For 10 crystals of two elements, I calculated the product of resistivity and mean free path and mean nearest-neighbour distance with r2SCAN in the unnamed code, and the results are in the table below.

| crystal | structure | resistivity × mean free path (×10⁻¹⁶ Ω m²) | mean nearest-neighbour distance (Å) |
|---|---|---|---|
| VRu | CsCl type | 5.1 | 2.5858 |
| Ta3Mo2 | I4/mmm | 6.7 | 2.7669 |
| AuPt3 | I4/mmm | 6.8 | 2.8121 |
| Pt3W | I4/mmm | 9.5 | 2.7497 |
| V3Pd2 | I4/mmm | 10.0 | 2.5653 |
| AlRu | P3m1 | 13.1 | 2.5717 |
| Pt2B | Pnnm | 13.3 | 2.1552 |
| ZrH | P4_2/mmc | 14.2 | 2.0450 |
| Cu3Pt2 | P-3m1 | 16.0 | 2.4719 |
| AlCo | CsCl type | 19.3 | 2.4450 |

In terms of mean nearest-neighbour distance, the range runs from 2.0450 Å for ZrH up to 2.8121 Å for AuPt3. Crystals with a larger product of resistivity and mean free path mostly have a smaller mean nearest-neighbour distance, though not in every case. AuPt3 and VRu go the other way. The product of resistivity and mean free path is 6.8 ×10⁻¹⁶ Ω m² for AuPt3 and 5.1 ×10⁻¹⁶ Ω m² for VRu, so larger for AuPt3, but the mean nearest-neighbour distance of AuPt3 is larger, 2.8121 Å against 2.5858 Å.